The values in this table are calculated formation energy and lattice parameter a for 8 crystals of space group Pm that contain nitrogen, obtained with SevenNet-0+D3(BJ) as implemented in SevenNet. The column of mean atomic mass is derived from the formula alone and involves no calculation.

| crystal | formation energy (eV/atom) | a (Å) | mean atomic mass (u) |
|---|---|---|---|
| GaAlN2 | -1.08 | 5.44 | 31.18 |
| Al4GaInN6 | -1.08 | 5.53 | 31.38 |
| Al2InN3 | -0.95 | 5.64 | 35.13 |
| Al2GaN3 | -1.23 | 5.41 | 27.62 |
| HfTiBrN2Cl | -1.77 | 7.96 | 61.62 |
| Hf2Ti2Br3N4Cl | -1.75 | 7.96 | 65.33 |
| Hf2Ti2BrN4Cl3 | -1.80 | 7.97 | 57.92 |
| Al5Ga3N8 | -1.20 | 5.06 | 28.51 |

Where the mean atomic mass is higher, the lattice parameter a is mostly larger too. The tendency does not hold for Hf2Ti2Br3N4Cl and Hf2Ti2BrN4Cl3. Although the mean atomic mass of Hf2Ti2Br3N4Cl, 65.33 u, is higher than that of Hf2Ti2BrN4Cl3, 57.92 u, its lattice parameter a of 7.96 Å is smaller than the 7.97 Å of Hf2Ti2BrN4Cl3. Of the crystals, 3 contain chlorine. Their mean lattice parameter a is 7.96 Å, compared with 5.42 Å for the remainder. The largest lattice parameter a in the table belongs to Hf2Ti2BrN4Cl3, at 7.97 Å, and the smallest to Al5Ga3N8, at 5.06 Å.